### Computed mean nearest-neighbour distance, shear modulus and effective hole mass for crystals that contain molybdenum

Below are the mean nearest-neighbour distance, shear modulus and effective hole mass of 9 crystals that contain molybdenum, obtained from PBE+D3(BJ) calculations in the unnamed plane-wave code. The column of mean atomic mass is fixed by the composition and does not depend on the calculations.

| crystal | structure | mean nearest-neighbour distance (Å) | shear modulus (GPa) | mean atomic mass (u) | hole mass (mₑ) |
|---|---|---|---|---|---|
| WMoO4 | P-3m1 | 2.039 | 58.2 | 57.30 | 0.54 |
| WMo3S8 | P-6m2 | 2.402 | 46.0 | 60.68 | 0.72 |
| Mo3Se2S4 | Cm | 2.427 | 42.9 | 63.78 | 0.75 |
| MoSeS | P-6m2 | 2.464 | 43.7 | 68.99 | 0.79 |
| WMoSe2S2 | P-6m2 | 2.469 | 45.9 | 83.64 | 0.75 |
| Mo2TeSeS2 | R3m | 2.481 | 41.9 | 77.10 | 0.88 |
| W2Mo2TeSe6S | P3m1 | 2.528 | 43.0 | 99.42 | 1.15 |
| Mo4Te3Se5 | Pm | 2.574 | 39.1 | 96.79 | 1.32 |
| WMoTe2Se2 | P-6m2 | 2.629 | 42.9 | 115.49 | 0.59 |

Ordered by mean nearest-neighbour distance, the crystals fall roughly into the reverse order of shear modulus. The trend does not hold for WMoSe2S2 relative to Mo3Se2S4. The mean nearest-neighbour distance is larger for WMoSe2S2 (2.469 Å) than for Mo3Se2S4 (2.427 Å), while the shear modulus is higher for WMoSe2S2 (45.9 GPa) than for Mo3Se2S4 (42.9 GPa). A mean shear modulus of 41.7 GPa is found for the 4 crystals that contain tellurium, compared with 47.3 GPa for all others. The lowest shear modulus, 39.1 GPa, belongs to Mo4Te3Se5, and the highest, 58.2 GPa, to WMoO4.